For 18 films that contain silicon, the table gives the work function and density of states near the Fermi level. These are calculated values, obtained with r2SCAN in the unnamed plane-wave code. The crystal structures used here had been relaxed beforehand with PBE.

| crystal | crystal structure | film | work function (eV) | DOS within 0.2 eV of the Fermi level (states/eV per atom) |
|---|---|---|---|---|
| Si3GeC2(100) | I-4m2 | 6.6 Å | 4.463 | 0.19 |
| W2MoSi6(010) | Fmmm | 15.7 Å | 4.634 | 0.25 |
| WSiC2(11-20) | P6_3mc | 7.8 Å | 4.661 | 0.26 |
| Si3GeSnC3(11-20) | P3m1 | 5.1 Å | 5.089 | 0.35 |
| NiPdSi2(001) | P2_1/m | 17.8 Å | 4.689 | 0.36 |
| NiSi(001) | Pnma | 11.2 Å | 4.522 | 0.38 |
| ZrHfSi2(100) | P2_1/m | 15.9 Å | 3.543 | 0.41 |
| WMoSi4(100) | – | 9 Å, Mo at the surface | 4.262 | 0.42 |
| NbW2MoSi8(100) | – | 9 Å, Nb at the surface | 4.000 | 0.42 |
| LaIrSi3(100) | I4mm | 8.6 Å | 4.080 | 0.43 |
| TiTaSi4(110) | C2/m | 10.3 Å | 3.619 | 0.43 |
| NbReSi(10-10) | P-62m | 11.9 Å | 4.529 | 0.44 |
| TaWSi2Ge2(100) | C2/m | 16.4 Å | 4.386 | 0.45 |
| ZrTiSi2(100) | Pmn2_1 | 5.6 Å | 3.888 | 0.46 |
| Ni2Si(110) | antifluorite | 9.4 Å | 4.945 | 0.49 |
| CoNiSiGe(100) | P2_1 | 9.2 Å | 4.785 | 0.61 |
| TiReSi(10-10) | P-62m | 7.9 Å | 4.571 | 0.74 |
| Ti2SiGe(010) | C2/m | 7.3 Å | 4.161 | 0.76 |

The density of states near the Fermi level and the work function do not appear to be related in any clear way here. The mean work function is 4.735 eV for the 4 crystals that contain nickel and 4.278 eV for all the others. The work function is largest for Si3GeSnC3(11-20), at 5.089 eV, and smallest for ZrHfSi2(100), at 3.543 eV.